Calculated outward shift of the neighbours and maximum shift of a host atom of iron vacancies

Using VASP at the LDA level, I obtained the outward shift of the neighbours and maximum shift of a host atom for 6 iron vacancies, as tabulated below.

| crystal | crystal structure | defect | mean outward shift of neighbours (Å) | max. shift of a host atom (Å) |
|---|---|---|---|---|
| MnAlFe2 | Heusler | Fe vacancy, cell of 31 atoms | −0.09 | 0.15 |
| FeNi3Pt4 | P-4m2 | Fe vacancy, cell of 31 atoms | −0.02 | 0.04 |
| Fe3Si | Fm-3m | Fe vacancy (next to 8 Fe), cell of 31 atoms | 0.00 | 0.03 |
| Fe2Ni | I4/mmm | Fe vacancy, −0.5% biaxial strain in the (001) plane, cell of 26 atoms | −0.03 | 0.11 |
| FeNi3 | Cu3Au type | Fe vacancy, cell of 31 atoms | −0.02 | 0.02 |
| InFeO3 | P6_3/mmc | Fe vacancy, cell of 29 atoms | 0.26 | 0.36 |

Of all entries, the Fe vacancy in InFeO3 has the largest outward shift of the neighbours (0.26 Å) and the Fe vacancy in MnAlFe2 the smallest (−0.09 Å). Within this table, the outward shift of the neighbours and the maximum shift of a host atom appear to be unrelated.